The effective hole mass, maximum zone-centre phonon frequency without LO shift and lattice parameter a of 10 crystals of space group I-42m are listed in the table below. All values were calculated with PBE in the unnamed plane-wave code.

| crystal | hole mass (mₑ) | max. phonon at Γ, no LO shift (cm⁻¹) | a (Å) |
|---|---|---|---|
| Zr3HfS8 | 0.472 | 372.3 | 6.25 |
| ZrHf2SnS8 | 0.605 | 382.1 | 6.21 |
| SrSn2PbO6 | 1.508 | 698.0 | 5.75 |
| GaCd2CuS4 | 0.382 | 306.0 | 5.61 |
| LaLuAl2O6 | 1.122 | 736.4 | 5.31 |
| Zr2HfSnO8 | 1.600 | 683.4 | 5.12 |
| Hf3SnO8 | 1.590 | 686.7 | 5.11 |
| Zr2TiSnO8 | 2.097 | 696.7 | 5.07 |
| Hf3TiO8 | 1.695 | 725.9 | 5.05 |
| Be3CoO4 | 5.893 | 741.2 | 4.05 |

- The highest maximum zone-centre phonon frequency without LO shift in the table is found for Be3CoO4 (741.2 cm⁻¹), and the lowest maximum zone-centre phonon frequency without LO shift for GaCd2CuS4 (306.0 cm⁻¹).
- In most cases, the maximum zone-centre phonon frequency without LO shift is higher where the effective hole mass is larger.
- An exception to this tendency is provided by Zr2HfSnO8 and LaLuAl2O6: Zr2HfSnO8 has the larger effective hole mass of the two (1.600 mₑ against 1.122 mₑ), yet its maximum zone-centre phonon frequency without LO shift (683.4 cm⁻¹) is lower than that of LaLuAl2O6 (736.4 cm⁻¹).
- The 3 crystals that contain sulfur have a mean maximum zone-centre phonon frequency without LO shift of 353.5 cm⁻¹, compared with 709.8 cm⁻¹ for the remaining crystals.